# The distance to the site's neighbours, change in volume per atom, maximum atomic spin moment and substitution energy of point defects in crystals that contain zirconium

Collected here are the distance to the site's neighbours, change in volume per atom, maximum atomic spin moment and substitution energy of 11 point defects in crystals that contain zirconium, as obtained from PBEsol calculations in VASP 6.6.1.

| crystal | crystal structure | defect | mean distance to neighbours (Å) | change in volume (%) | max. spin moment of an atom (μB) | substitution energy (eV) |
|---|---|---|---|---|---|---|
| Zr3HfO8 | Pmm2 | Bi-doped, cell of 24 atoms | 2.20 | 3.06 | 0.173 | 8.1 |
| Ba2ZrO4 | I4/mmm | Bi-doped, cell of 35 atoms | 2.21 | 1.94 | 0.190 | 8.0 |
| Zr3Si3N8 | R3 | Ge-doped, cell of 28 atoms | 2.38 | 4.97 | 0.114 | 6.4 |
| ZrTiO4 | C2/m | N-doped, cell of 36 atoms | 2.03 | 0.31 | 0.459 | 5.3 |
| ZrHfO4 | Pc | La-doped, cell of 24 atoms | 2.37 | 4.86 | 0.165 | 3.5 |
| ZrO2 | I4_1/amd | Nb-doped, cell of 30 atoms | 2.03 | −0.83 | 0.527 | 3.3 |
| ZrNbC2 | R-3m | Mn-doped, cell of 28 atoms | 2.19 | −1.25 | 2.301 | 2.8 |
| Zr2HfTiO8 | I-4 | V-doped, cell of 48 atoms | 1.82 | −0.01 | 0.909 | 2.5 |
| ZrGaCo2 | Heusler | Pb-doped, cell of 32 atoms | 2.68 | 2.13 | 0.695 | 1.7 |
| ZrTi2Pb3O9 | Pm | Sb-doped, cell of 30 atoms | 2.12 | −0.12 | 0.257 | 1.2 |
| CeZrNi4 | F-43m | V-doped, cell of 24 atoms | 2.89 | −0.97 | 2.221 | 0.8 |

On the whole, a larger change in volume per atom goes with a smaller maximum atomic spin moment in this table. Pb-doped ZrGaCo2 and Sb-doped ZrTi2Pb3O9 run against this tendency: the change in volume per atom of Pb-doped ZrGaCo2 is larger (2.13 % against −0.12 %), yet its maximum atomic spin moment is larger (0.695 μB against 0.257 μB). The maximum atomic spin moment spans from 0.114 μB for Ge-doped Zr3Si3N8 up to 2.301 μB for Mn-doped ZrNbC2. In what follows, defects are neutral, and each energy assumes that atoms are exchanged with the pure elements.